### Table of formation energy and band gap for crystals of four elements

This table holds formation energy and band gap for 8 crystals of four elements. The values come from r2SCAN calculations in VASP 6.6.1.

```
crystal             formation energy (eV/atom)  band gap (eV)
ZrFe2PbO6 (R32)                         -1.981           0.35
Y3ScIn2N6 (Pmmm)                        -1.317           0.80
AgHgAsO3 (Cc)                           -0.710           1.88
Pb4Te2SeS (Pmm2)                        -0.565           0.70
Re3MoTe4S4 (R3m)                        -0.511           0.00
Ta3Nb4VC8 (Cm)                          -0.250           0.00
Hg5TeSe2S2 (I-4m2)                      -0.199           0.00
Al3B2Sb3As2 (R3m)                        0.078           0.00
```

Crystals with a higher formation energy mostly have a smaller band gap. One exception: AgHgAsO3 has a higher formation energy than ZrFe2PbO6 (-0.710 eV/atom against -1.981 eV/atom), while its band gap is larger (1.88 eV against 0.35 eV).